The values in the table are computed ones: the lattice parameter a, minimum optical phonon frequency and maximum zone-centre phonon frequency without LO shift of 6 crystals of space group Pm-3m that contain nitrogen, from PBE runs in SIESTA 5.4.2.

```
crystal   a (Å)  min. optical phonon at Γ (cm⁻¹)  max. phonon at Γ, no LO shift (cm⁻¹)
Sc3SnN   4.4688                           148.62                                464.93
ScIn3N4  4.6936                           110.68                                471.21
ScGa3N4  4.3738                           122.70                                546.84
Sc3TiN4  4.4425                           228.67                                557.17
Mg3NF3   4.2872                           194.06                                559.37
Cr3GaN   3.8252                            87.60                                661.26
```

If you compare two crystals from the table, the one with the higher maximum zone-centre phonon frequency without LO shift usually has the smaller lattice parameter a. An example that breaks the trend is ScIn3N4, which has a higher maximum zone-centre phonon frequency without LO shift than Sc3SnN (471.21 cm⁻¹ and 464.93 cm⁻¹) but a lattice parameter a that is larger (4.6936 Å and 4.4688 Å). The largest lattice parameter a belongs to ScIn3N4 (4.6936 Å), the smallest lattice parameter a to Cr3GaN (3.8252 Å).